Arsenic-doped crystals and their calculated density of states near the Fermi level, change in volume per atom and substitution energy

The following table reports the density of states near the Fermi level, change in volume per atom and substitution energy of 11 arsenic-doped crystals. All values were computed at the LDA level with CP2K 2026.2.

| crystal | crystal structure | defect | DOS within 0.4 eV of the Fermi level (states/eV per atom) | change in volume (%) | substitution energy (eV) |
|---|---|---|---|---|---|
| TiMoSeS3 | P3m1 | As-doped, cell of 24 atoms | 0.36 | 0.2 | 2.3 |
| TiMoS4 | P-6m2 | As-doped, cell of 24 atoms | 0.39 | -0.3 | 1.9 |
| Ti2Se3S | P3m1 | As-doped, cell of 24 atoms | 0.34 | -1.1 | 1.5 |
| Si4GeC | P3m1 | As-doped, cell of 24 atoms | 0.13 | 1.1 | 1.0 |
| MoSnSe4 | P-6m2 | As-doped, cell of 24 atoms | 0.30 | -2.0 | 0.9 |
| Ge4Sn | R3m | As-doped, cell of 30 atoms | 0.13 | -0.6 | 0.3 |
| SiGe2Pb | P-4m2 | As-doped, cell of 32 atoms | 0.15 | 0.5 | 0.3 |
| GeSn | Imm2 | As-doped, cell of 30 atoms | 0.14 | 0.6 | 0.2 |
| P | Cmce | As-doped, cell of 24 atoms | 0.09 | 0.9 | 0.2 |
| Si3Ge2C | P3m1 | As-doped, cell of 24 atoms | 0.14 | 0.3 | 0.0 |
| Zr2CuSb3 | P-4m2 | As-doped, cell of 24 atoms | 0.54 | -1.5 | -0.2 |

Of all entries, As-doped Zr2CuSb3 shows the highest density of states near the Fermi level, 0.54 states/eV per atom, and As-doped P the lowest, 0.09 states/eV per atom. In general, a higher density of states near the Fermi level is accompanied by a smaller change in volume per atom. An exception is As-doped SiGe2Pb: its density of states near the Fermi level (0.15 states/eV per atom) is higher than that of As-doped Ge4Sn (0.13 states/eV per atom), yet its change in volume per atom (0.5 %) is larger than that of As-doped Ge4Sn (-0.6 %). Another departure concerns As-doped TiMoS4, whose density of states near the Fermi level of 0.39 states/eV per atom exceeds the 0.30 states/eV per atom of As-doped MoSnSe4, while its change in volume per atom of -0.3 % is larger than the -2.0 % obtained for As-doped MoSnSe4. Those 5 crystals that contain germanium show a mean density of states near the Fermi level of 0.14 states/eV per atom, whereas the others show 0.34 states/eV per atom. Each defect is taken to be neutral, and the energies refer to atoms added or removed by exchange with the pure elements.